For 7 crystals of space group R3m, the table gives the Fermi velocities that rSCAN calculations in VASP yield. The calculations do not produce the mean atomic mass. It follows from the formula.

| crystal | mean Fermi velocity (×10⁵ m/s) | mean atomic mass (u) |
|---|---|---|
| HgPbTeSe | 3.855 | 153.6 |
| SiGeSn2 | 4.945 | 84.5 |
| AlInSbN | 4.415 | 69.4 |
| Ti2InN | 2.813 | 56.1 |
| Ti2GaN | 3.637 | 44.9 |
| Ti2SiN | 5.768 | 34.5 |
| Ti2AlN | 3.761 | 34.2 |

Of all entries, Ti2SiN has the highest Fermi velocity, at 5.768 ×10⁵ m/s, and Ti2InN the lowest Fermi velocity, at 2.813 ×10⁵ m/s. Across the table, the Fermi velocity and the mean atomic mass vary without any evident connection. When one element moves down its group and the rest stays the same, the Fermi velocity decreases each time: Ti2AlN 3.761 ×10⁵ m/s, Ti2GaN 3.637 ×10⁵ m/s, Ti2InN 2.813 ×10⁵ m/s.